Crystals of three elements and their mean nearest-neighbour distance and density

For 15 crystals of three elements I have computed the mean nearest-neighbour distance and density with SevenNet-l3i5+D3(BJ), using SevenNet. The results are collected in the table below. The mean atomic mass is derived from the formula of each crystal and not from the calculations.

```
crystal                    mean nearest-neighbour distance (Å)  mean atomic mass (u)  density (g/cm³)
PbTiO3 (Amm2)                                             2.00                 60.61              8.0
Hf2Se3S (P-3m1)                                           2.62                104.33              7.3
BaSnO3 (cubic perovskite)                                 2.25                 60.81              7.0
HfSiO4 (I4_1/amd)                                         1.71                 45.10              6.9
GeSnO4 (Cmmm)                                             1.94                 42.56              6.4
In3SbAs2 (P3m1)                                           2.68                102.68              5.5
SnSeS (P2/m)                                              2.64                 76.58              5.2
Cd2AsBr (R3m)                                             2.63                 94.91              5.1
NbNO (I4_1md)                                             1.97                 40.97              5.1
GaAlN2 (P-4m2)                                            1.91                 31.18              4.7
YTaBr8 (P2)                                               2.56                 90.91              4.6
Sn4SeS7 (Pm)                                              2.59                 64.85              4.6
Cs2NiO2 (I4/mmm)                                          2.23                 71.30              4.5
Ti2N2O (Cmc2_1)                                           1.86                 27.95              2.9
YScF6 (C2)                                                2.08                 30.98              2.7
```

- A higher mean atomic mass goes, in most cases, with a larger mean nearest-neighbour distance.
- I note an exception in HfSiO4 and YScF6. Although HfSiO4 has a higher mean atomic mass (45.10 u) than YScF6 (30.98 u), its mean nearest-neighbour distance of 1.71 Å is smaller than the 2.08 Å found for YScF6.
- No crystal in the table exceeds In3SbAs2 in mean nearest-neighbour distance (2.68 Å), and none falls below HfSiO4 (1.71 Å).